Calculated minimum optical phonon frequency and formation energy for crystals that contain lead

What follows is a table of 11 crystals that contain lead, each given with its minimum optical phonon frequency and formation energy. None of these figures was measured: they come from calculations with LDA, carried out in Quantum ESPRESSO 7.5.

```
crystal	min. optical phonon at Γ (cm⁻¹)	formation energy (eV/atom)
MgPb2S3 (P-3m1)	51.6	-0.89
TaNi2Pb (Heusler)	111.7	0.11
BaZr2PbO6 (Cm)	-40.7	-3.23
Si7PbC8 (P3m1)	59.8	0.06
CdPb2S3 (P-3m1)	52.3	-0.60
MgPbSe2 (R3m)	16.3	-0.70
CaPb3 (Cu3Au type)	46.3	-0.40
HfPbO3 (cubic perovskite)	-122.7	-2.85
Sc3GaPb (Pm-3m)	61.0	-0.23
CdPbS2 (P-4m2)	34.9	-0.46
Pb2SeS (R-3m)	56.2	-0.57
```

Of all the entries, TaNi2Pb shows the highest formation energy and BaZr2PbO6 the lowest: 0.11 eV/atom against -3.23 eV/atom. A higher formation energy usually goes along with a higher minimum optical phonon frequency, although the pattern is not strict. The tendency does not hold everywhere. For CaPb3, the formation energy is -0.40 eV/atom, above the -0.60 eV/atom of CdPb2S3, but the minimum optical phonon frequency of CaPb3, 46.3 cm⁻¹, is lower than that of CdPb2S3, 52.3 cm⁻¹. The phonon frequencies in the table follow the usual convention, in which an imaginary frequency is written as a negative number. Any such value signals that the structure cannot remain stable in this form.